## Calculated mean nearest-neighbour distance and surface energy of films with (100) faces

Listed below are the mean nearest-neighbour distance and surface energy of 10 films with (100) faces. The numbers come from calculations with PET-OMAD-S as the method and UPET as the code.

| crystal | crystal structure | film | mean nearest-neighbour distance (Å) | surface energy (J/m²) |
|---|---|---|---|---|
| Ga3As2P(100) | I-4m2 | 10.0 Å | 2.3901 | 0.71 |
| Pt2SiGe(100) | Pmma | 5.0 Å | 2.4413 | 0.72 |
| TiSiGe(100) | Fdd2 | 3.7 Å | 2.4848 | 1.84 |
| Al4CuRu(100) | I422 | 12.0 Å | 2.4884 | 1.82 |
| ZrMoTe8(100) | P422 | 19.4 Å | 2.8399 | 0.17 |
| Zr3Ta2C5(100) | R-3m | 11.2 Å | 2.1663 | 4.34 |
| PdSi(100) | Pnma | 8.4 Å | 2.4016 | 1.68 |
| SiO2(100) | C222_1 | 13.0 Å | 1.5970 | 1.67 |
| Zn2HgSe3(100) | Imm2 | 6.1 Å | 2.4301 | 0.34 |
| ZrTiO4(100) | C2/m | 10.1 Å | 1.9629 | 1.19 |

No crystal here exceeds Zr3Ta2C5(100) in surface energy, which reaches 4.34 J/m², and none falls below ZrMoTe8(100), which comes to 0.17 J/m². Between the mean nearest-neighbour distance and the surface energy, no consistent trend can be seen here.